For 11 point defects in crystals that contain iridium, the maximum shift of a host atom, density of states near the Fermi level and defect formation energy were calculated with PBEsol using VASP 6.6.1. The results are given below.

| crystal | crystal structure | defect | max. shift of a host atom (Å) | DOS within 0.4 eV of the Fermi level (states/eV per atom) | defect formation energy (eV) |
|---|---|---|---|---|---|
| Al2RhIr | P4/mmm | Ir vacancy, cell of 31 atoms | 0.123 | 0.250 | 1.6 |
| NbIrRu2 | P4/mmm | Ru-on-Ir antisite, cell of 32 atoms | 0.010 | 0.909 | 0.8 |
| Hf2IrRe | Heusler | O interstitial, cell of 33 atoms | 0.376 | 0.253 | -1.8 |
| IrWO5 | Amm2 | Ir-on-W antisite, cell of 28 atoms | 0.505 | 0.305 | 5.3 |
| TiIrSi2 | Pmc2_1 | Ir vacancy, cell of 31 atoms | 1.118 | 0.560 | 1.6 |
| Cu7Ir | P4/mmm | Ir vacancy, cell of 31 atoms | 0.046 | 0.469 | 1.3 |
| Hf2PtIrSi2 | Pmc2_1 | Si-on-Ir antisite, cell of 24 atoms | 0.166 | 0.388 | 1.8 |
| TaIr3 | Cu3Au type | Ir vacancy, cell of 31 atoms | 0.069 | 0.483 | 3.5 |
| Ir | fcc | C interstitial, cell of 28 atoms | 0.111 | 0.903 | 2.8 |
| RhIr3 | I4/mmm | Rh-on-Ir antisite (site 1 of 2), cell of 32 atoms | 0.003 | 1.026 | -0.1 |
| Ir5Ru3 | Amm2 | Ru vacancy (site 1 of 3), cell of 31 atoms | 0.032 | 0.968 | 1.7 |

Where the maximum shift of a host atom is larger, the density of states near the Fermi level is usually lower. The Ir vacancy in TiIrSi2 and the Ir vacancy in Al2RhIr run against this tendency: the Ir vacancy in TiIrSi2 has the larger maximum shift of a host atom (1.118 Å against 0.123 Å), yet its density of states near the Fermi level is higher (0.560 states/eV per atom against 0.250 states/eV per atom). Likewise, the C interstitial in Ir has a larger maximum shift of a host atom than the Ir vacancy in Cu7Ir (0.111 Å and 0.046 Å, respectively), while the density of states near the Fermi level of the C interstitial in Ir (0.903 states/eV per atom) is higher than that of the Ir vacancy in Cu7Ir (0.469 states/eV per atom). Neutral defects are assumed throughout. The reference for exchanged atoms is the pure elements.